### Data memo: maximum atomic spin moment and gap between filled and empty levels of point defects in crystals that contain oxygen

This table collects maximum atomic spin moment and gap between filled and empty levels for 8 point defects in crystals that contain oxygen, all obtained from HSE06@PBE calculations in GPAW. The crystal structures were relaxed beforehand with a different method, PBEsol.

| crystal | crystal structure | defect | max. spin moment of an atom (μB) | gap between filled and empty levels (eV) |
|---|---|---|---|---|
| Si3GeO8 | P-4 | Si vacancy (site 1 of 2), cell of 23 atoms | 0.57 | 2.327 |
| ZrHf3O8 | P-42m | Hf vacancy (site 2 of 2), cell of 23 atoms | 0.41 | 1.546 |
| Al4Bi2O9 | Pbam | Al vacancy (4-fold site), cell of 29 atoms | 0.40 | 0.721 |
| Y2Si2O7 | P2_1/c | 25% Zr | 0.58 | 1.258 |
| Li4ZrO4 | Cmcm | 12.5% N | 0.27 | 2.230 |
| LuBO3 | R-3c | 16.7% Cl | 0.10 | 1.689 |
| SiO2 | P3_221 | 5.56% N | 0.28 | 2.883 |
| LaYO3 | P3m1 | Zr-doped, cell of 30 atoms | 0.15 | 0.883 |

The data give no clear link between the gap between filled and empty levels and the maximum atomic spin moment. For the 3 crystals that contain silicon, the mean gap between filled and empty levels is 2.156 eV, compared with 1.414 eV for the others. The gap between filled and empty levels ranges from 0.721 eV for the Al vacancy in Al4Bi2O9 to 2.883 eV for SiO2 with 5.56% N.